Calculated minimum direct gaps of crystals that contain chlorine

The calculations used PBE+D3 as implemented in CP2K 2026.2. They were carried out for 7 crystals that contain chlorine. The table gives the resulting minimum direct gaps. The calculations used structures relaxed earlier with PBE+D3(BJ). Unlike the other columns, the mean atomic mass is fixed by the formula.

| crystal | structure | minimum direct gap (eV) | mean atomic mass (u) |
|---|---|---|---|
| Ag2PH2Cl | Pm | 1.029 | 47.36 |
| Ca3Ga2Cl2O5 | I4/mmm | 3.349 | 34.21 |
| Mg2Br3Cl | P2/m | 4.552 | 53.96 |
| As4P3Cl3 | Pc | 0.713 | 49.90 |
| Rb5PCl2 | P4/mmm | 0.539 | 66.15 |
| InClO | Pmmn | 2.600 | 55.42 |
| CdBiClO2 | P2_1/m | 3.026 | 77.77 |

Sorting the crystals by minimum direct gap does not put them in any clear order of mean atomic mass.